Calculated with LDA in CP2K, the longitudinal speed of sound, band gap and maximum zone-centre phonon frequency without LO shift of 14 crystals that contain zinc are collected in the table below.

| crystal | longitudinal speed of sound (km/s) | band gap (eV) | max. phonon at Γ, no LO shift (cm⁻¹) |
|---|---|---|---|
| ZnSiN2 (R-3m) | 8.5 | 2.3 | 740 |
| Zn2GaPN4 (I-4) | 7.8 | 2.7 | 879 |
| ZnGeN2 (R-3m) | 7.0 | 0.8 | 644 |
| ZnP4 (P2_1/c) | 5.9 | 0.0 | 478 |
| Zn5TeSe2S2 (I-4m2) | 4.7 | 1.1 | 313 |
| ZnSe (zinc blende) | 4.5 | 1.2 | 221 |
| YZn (CsCl type) | 4.4 | 0.0 | 148 |
| ZnGeSb2 (I-42d) | 4.1 | 0.0 | 229 |
| ZnCdSe2 (P3m1) | 4.0 | 0.6 | 220 |
| ZnCd3Se4 (Pm) | 3.8 | 0.5 | 218 |
| ZnCdTe2 (R3m) | 3.6 | 0.8 | 184 |
| ZnHgSe2 (P6_3mc) | 3.5 | 0.0 | 236 |
| ZnCdTe2 (P3m1) | 3.5 | 0.8 | 182 |
| ZnSnTeSe (Pm) | 2.7 | 0.0 | 232 |

The highest maximum zone-centre phonon frequency without LO shift in the table belongs to Zn2GaPN4 (879 cm⁻¹), the lowest to YZn (148 cm⁻¹). The maximum zone-centre phonon frequency without LO shift and the longitudinal speed of sound tend to rise together: crystals with a higher maximum zone-centre phonon frequency without LO shift mostly show a higher longitudinal speed of sound.

Compare ZnSnTeSe and YZn. Although the maximum zone-centre phonon frequency without LO shift of ZnSnTeSe is higher (232 cm⁻¹ against 148 cm⁻¹), its longitudinal speed of sound (2.7 km/s) is lower than the 4.4 km/s of YZn. Also at odds with the tendency are ZnHgSe2 and ZnCdSe2. With 236 cm⁻¹ against 220 cm⁻¹, ZnHgSe2 has the higher maximum zone-centre phonon frequency without LO shift, while its longitudinal speed of sound is lower (3.5 km/s compared with 4.0 km/s for ZnCdSe2). Of the entries, 3 contain nitrogen, and their mean maximum zone-centre phonon frequency without LO shift is 754 cm⁻¹, compared with 242 cm⁻¹ for the remaining crystals. The band gaps here come from LDA, which usually gives values smaller than measured.